# Calculated density and mean nearest-neighbour distance for crystals that contain molybdenum

Calculated with r2SCAN in VASP: density and mean nearest-neighbour distance of 11 crystals that contain molybdenum. Mean atomic mass is a property of the formula, not a result of these runs.

```
crystal           density (g/cm³)  mean atomic mass (u)  mean nearest-neighbour distance (Å)
Nb4W3Mo (Pm)                 12.6                 127.4                               2.7631
Co2Cu3IrWMo (Pm)             12.8                  97.6                               2.4868
WMoSbAsP2 (Cm)                8.7                  89.7                               2.4240
TaNbMo2As8 (P1)               8.4                  88.8                               2.5869
W3Mo2N5 (Cm)                 13.2                  81.3                               2.1662
W3Mo5N8 (C2/m)               11.8                  71.5                               2.1587
MoPb3O8 (Immm)                8.3                  70.5                               2.0337
WMoS3O (Imm2)                 6.5                  65.3                               2.1798
TiAlMoC (P-3m1)               5.6                  45.7                               2.2736
TiMoSi4 (P2/c)                5.2                  42.7                               2.5014
VMoO5 (P4/n)                  4.1                  32.4                               1.7241
```

W3Mo2N5 has the highest density in the table, 13.2 g/cm³. VMoO5 has the lowest, 4.1 g/cm³. Density and mean atomic mass tend to rise together. A higher density usually comes with a higher mean atomic mass. Against the trend, W3Mo2N5 has a higher density than Nb4W3Mo, 13.2 g/cm³ against 12.6 g/cm³, and a mean atomic mass that is lower, 81.3 u against 127.4 u. Despite heavier atoms, Nb4W3Mo is the less dense one. Its volume per atom is 16.75 Å³, compared with 10.21 Å³ in W3Mo2N5, and since density is mean atomic mass divided by volume per atom, that settles it. The same break shows for W3Mo5N8 against TaNbMo2As8. With the higher density, 11.8 g/cm³ against 8.4 g/cm³, W3Mo5N8 still has a mean atomic mass that is lower, 71.5 u against 88.8 u. The heavier atoms of TaNbMo2As8 would raise its density, but they take up more room: 17.59 Å³ per atom, versus 10.07 Å³ for W3Mo5N8. Since density is mean atomic mass over volume per atom, this is what makes TaNbMo2As8 the less dense crystal.

Calculations of this kind do not show whether all these crystals can be made. Some exist only on paper.